The table below lists the calculated bulk modulus and volume per atom of 9 crystals of space group Cm, obtained with Stillinger-Weber in LAMMPS 22 Jul 2025.

| crystal | bulk modulus (GPa) | volume per atom (Å³) |
|---|---|---|
| ZnCd4Se3S2 | 60.87 | 25.44 |
| Cd5HgSe3S3 | 57.56 | 26.29 |
| Cd3HgTeS3 | 56.66 | 26.91 |
| Cd6TeSe4S | 52.36 | 28.15 |
| ZnHg5Te3Se3 | 49.68 | 29.90 |
| Hg4TeSe3 | 48.71 | 29.47 |
| Cd4HgTe2Se3 | 48.30 | 30.14 |
| Cd3Hg3Te3Se2S | 48.26 | 30.30 |
| ZnCdHg3Te4Se | 46.10 | 31.39 |

Reading down the column, ZnCdHg3Te4Se has the largest volume per atom, 31.39 Å³, and ZnCd4Se3S2 the smallest, 25.44 Å³. If the rows are compared pairwise, the one with the higher bulk modulus usually has the smaller volume per atom. Compare ZnHg5Te3Se3 with Hg4TeSe3. With 49.68 GPa against 48.71 GPa, ZnHg5Te3Se3 has the higher bulk modulus, and still its volume per atom is larger: 29.90 Å³ against 29.47 Å³. Among the crystals, 5 contain sulfur. Their mean volume per atom is 27.42 Å³, while that of the others is 30.23 Å³.